Here we turn to 11 crystals that contain zirconium. Their Debye temperature and Young's modulus, as listed in the table, come from calculations with SevenNet-l3i5 performed in SevenNet.

| crystal | structure | elastic Debye temperature (K) | Young's modulus (GPa) |
|---|---|---|---|
| Li4ZrS3O | Cmc2_1 | 335.84 | 43.6 |
| ZrHf3O8 | P2_1 | 477.84 | 247.0 |
| Zr5AuSn3 | P6_3/mcm | 266.74 | 112.1 |
| Y4ZrHf3O14 | R-3m | 508.31 | 230.0 |
| Mg4ZrGeO8 | C2/m | 588.33 | 165.7 |
| ZrHfGe2O8 | P-1 | 572.51 | 256.3 |
| Zr6In2Ni | P-62m | 219.45 | 65.0 |
| ZrGe2S2O4 | P1 | 302.52 | 53.3 |
| ZrGeO4 | P2_1/m | 414.74 | 111.0 |
| Zr3Hf3O2 | P312 | 279.78 | 126.0 |
| Sr4ZrHfO8 | P2/m | 413.26 | 142.5 |

Where the Young's modulus is higher, the Debye temperature is usually higher too. Counter to this trend, the Young's modulus of Zr5AuSn3 (112.1 GPa) is higher than that of Li4ZrS3O (43.6 GPa), and yet the Debye temperature of Zr5AuSn3 (266.74 K) is lower than that of Li4ZrS3O (335.84 K). In the case of ZrHf3O8 and Mg4ZrGeO8, the trend fails as well. With 247.0 GPa, the Young's modulus of ZrHf3O8 is higher than that of Mg4ZrGeO8 (165.7 GPa), whereas the Debye temperature of ZrHf3O8, at 477.84 K, is lower than the 588.33 K of Mg4ZrGeO8. At the upper end of the Young's modulus values stands ZrHfGe2O8 with 256.3 GPa. The lower end is held by Li4ZrS3O, with 43.6 GPa.